### Silver-doped crystals, change in volume per atom and distance to the site's neighbours

For 15 silver-doped crystals I ran SevenNet-0 calculations in SevenNet 0.13.0 to get the change in volume per atom and distance to the site's neighbours. The values are in the table.

```
crystal	crystal structure	defect	change in volume (%)	mean distance to neighbours (Å)
LiTaO3	R3c	Ag-doped, cell of 70 atoms	0.437	2.13
InN	zinc blende	Ag-doped, cell of 32 atoms	0.448	2.20
Mg2ZnO3	P-3m1	Ag-doped, cell of 24 atoms	2.199	2.29
MgCuO2	P2_1/m	Ag-doped, cell of 32 atoms	0.932	2.38
Ni	fcc	Ag-doped, cell of 27 atoms	1.833	2.53
Zn6TeSeS4	R3	Ag-doped, cell of 24 atoms	1.024	2.59
Zn3Cd3Se2S4	P3m1	Ag-doped, cell of 36 atoms	0.962	2.59
ZnSe	wurtzite	Ag-doped, cell of 36 atoms	0.869	2.62
MgZn2Te3	P3m1	Ag-doped, cell of 24 atoms	-0.085	2.77
Pd	fcc	Ag-doped, cell of 27 atoms	0.523	2.82
Os	hcp	Ag-doped, cell of 36 atoms	0.879	2.83
Co	Fd-3m	Ag-doped, cell of 24 atoms	3.751	2.84
MgPt5P	P4/mmm	Ag-doped, cell of 28 atoms	0.641	2.86
HfRu	Cmmm	Ag-doped, −2% biaxial strain in the (110) plane, cell of 32 atoms	1.006	3.02
Mg6AlSn	P-6m2	Ag-doped, cell of 24 atoms	-1.336	3.09
```

Ag-doped Co has the largest change in volume per atom in the table (3.751 %), and Ag-doped Mg6AlSn has the smallest change in volume per atom (-1.336 %). The distance to the site's neighbours does not follow the change in volume per atom in any obvious way here.